For 8 crystals that contain sulfur, the density, formation energy, minimum direct gap and volume per atom given here were calculated with PBE, using Quantum ESPRESSO.

<table>
<tr><th>crystal</th><th>structure</th><th>density (g/cm³)</th><th>formation energy (eV/atom)</th><th>minimum direct gap (eV)</th><th>volume per atom (Å³)</th></tr>
<tr><td>Zn3Pb3TeSe3S2</td><td>P31m</td><td>5.7</td><td>-0.4795</td><td>1.2</td><td>30.195</td></tr>
<tr><td>CsReS4</td><td>I4_1/amd</td><td>3.4</td><td>-0.6074</td><td>1.3</td><td>36.446</td></tr>
<tr><td>Zn3Se2S</td><td>Imm2</td><td>4.8</td><td>-0.7355</td><td>1.4</td><td>22.327</td></tr>
<tr><td>Li2ZnSnS4</td><td>Pmn2_1</td><td>3.1</td><td>-0.9093</td><td>1.8</td><td>21.876</td></tr>
<tr><td>Ga2TeS2</td><td>I4_1md</td><td>4.1</td><td>-0.5729</td><td>2.0</td><td>26.900</td></tr>
<tr><td>Pb5SeS4</td><td>R-3m</td><td>7.5</td><td>-0.5588</td><td>0.5</td><td>27.608</td></tr>
<tr><td>TaNbCu2S6</td><td>Pmc2_1</td><td>4.9</td><td>-0.7702</td><td>0.3</td><td>20.166</td></tr>
<tr><td>Cd4Se3S</td><td>Cm</td><td>5.2</td><td>-0.6195</td><td>0.6</td><td>28.894</td></tr>
</table>

Of all entries, the volume per atom is largest for CsReS4 and smallest for TaNbCu2S6, the values being 36.446 Å³ and 20.166 Å³ respectively. In general, a higher formation energy goes together with a larger volume per atom in this set, although the relation is not strict. One departure from this pattern concerns Ga2TeS2 and Cd4Se3S. The formation energy of Ga2TeS2 is higher (-0.5729 eV/atom against -0.6195 eV/atom), while its volume per atom is smaller (26.900 Å³ against 28.894 Å³). Pb5SeS4 and CsReS4 likewise depart from the tendency: Pb5SeS4 has the higher formation energy (-0.5588 eV/atom against -0.6074 eV/atom), but its volume per atom of 27.608 Å³ is smaller than that of CsReS4, which is 36.446 Å³. CsReS4 and Cd4Se3S have nearly the same formation energy, -0.6074 eV/atom and -0.6195 eV/atom, yet differ clearly in volume per atom, with 36.446 Å³ against 28.894 Å³.